Density and mean nearest-neighbour distance computed for crystals that contain nitrogen

Calculations with rev-vdW-DF2 in CP2K were carried out for 14 crystals that contain nitrogen, and the resulting density and mean nearest-neighbour distance are tabulated below. The mean atomic mass column follows directly from the formula, not from the calculations.

| crystal | mean atomic mass (u) | density (g/cm³) | mean nearest-neighbour distance (Å) |
|---|---|---|---|
| La2BiN (P4/nmm) | 125.20 | 7.40 | 2.647 |
| Y3InN4 (Pm-3m) | 54.70 | 6.31 | 2.433 |
| Na3N (ReO3 type) | 20.74 | 1.29 | 2.374 |
| LuN (rock salt) | 94.49 | 11.91 | 2.362 |
| Zr4NbN5 (R-3m) | 52.78 | 7.38 | 2.275 |
| NbN (NiAs type) | 53.46 | 8.09 | 2.243 |
| In3BN4 (R-3m) | 51.41 | 7.60 | 2.204 |
| Sc2AlInN4 (P2/m) | 35.97 | 5.37 | 2.190 |
| AlIn4AsN4 (Imm2) | 61.72 | 6.04 | 2.173 |
| Sc6Al3GaIn2N12 (P-1) | 34.09 | 5.23 | 2.166 |
| GaInN2 (P-4m2) | 53.14 | 6.37 | 2.042 |
| B2SbN (P3m1) | 39.35 | 5.28 | 1.800 |
| Al5BN6 (P-62m) | 19.15 | 2.62 | 1.695 |
| AlBN2 (P-6m2) | 16.45 | 2.20 | 1.657 |

LuN has the highest density of the table, 11.91 g/cm³, and Na3N the lowest, 1.29 g/cm³. A tendency is seen for the mean atomic mass to be higher in crystals whose density is higher. In3BN4 does not follow this tendency. Compared with AlIn4AsN4, it has the higher density (7.60 g/cm³ against 6.04 g/cm³), but the lower mean atomic mass (51.41 u against 61.72 u). A volume per atom of 17.0 Å³ is found for AlIn4AsN4, compared with 11.2 Å³ for In3BN4. This difference outweighs the higher mean atomic mass of AlIn4AsN4, and so AlIn4AsN4 is the less dense of the two. La2BiN and Zr4NbN5 have nearly the same density (7.40 g/cm³ and 7.38 g/cm³), but their mean atomic mass differs clearly (125.20 u and 52.78 u).